# Maximum atomic spin moment, density of states near the Fermi level and formation energy in a set of crystals of space group P4/mmm

Below are 19 crystals of space group P4/mmm. Their maximum atomic spin moment, density of states near the Fermi level and formation energy come from PBE calculations carried out in Quantum ESPRESSO 7.5.

| crystal | max. spin moment of an atom (μB) | DOS within 0.2 eV of the Fermi level (states/eV per atom) | formation energy (eV/atom) |
|---|---|---|---|
| Ca2VMnO6 | 2.454 | 0.209 | −2.503 |
| Sr2NbRuO6 | 0.699 | 0.241 | −2.389 |
| MnFeBi2O6 | 2.933 | 0.389 | −1.177 |
| Sr2MnCrO6 | 2.560 | 0.419 | −2.315 |
| SrFeNO2 | 1.963 | 0.425 | −1.209 |
| ZnFeO2 | 2.689 | 0.457 | −0.860 |
| CaOsTeO2 | 0.072 | 0.474 | −0.784 |
| SrFeO2 | 2.777 | 0.479 | −1.939 |
| FePbO2 | 2.781 | 0.538 | −0.941 |
| TiCrC2 | 1.352 | 0.590 | −0.358 |
| FeCu3 | 2.657 | 0.610 | 0.077 |
| Mn2NiAg | 3.632 | 0.643 | 0.122 |
| Mn6SiGeC2 | 0.986 | 0.651 | −0.146 |
| Mn6Cd2CN | 2.813 | 0.674 | −0.028 |
| CoCu2Ag | 1.733 | 0.792 | 0.194 |
| BaLaCo2O6 | 1.774 | 0.816 | −1.947 |
| MnAlNi6 | 3.220 | 0.845 | −0.284 |
| Mn2FeSnC | 1.295 | 0.889 | −0.017 |
| TiTaCo6 | 1.120 | 1.084 | −0.239 |

A higher formation energy tends to go with a higher density of states near the Fermi level in this table. For CaOsTeO2 and BaLaCo2O6, the formation energy is −0.784 eV/atom and −1.947 eV/atom, and the density of states near the Fermi level is 0.474 states/eV per atom and 0.816 states/eV per atom. Here the crystal with the higher formation energy has the lower density of states near the Fermi level, against the tendency.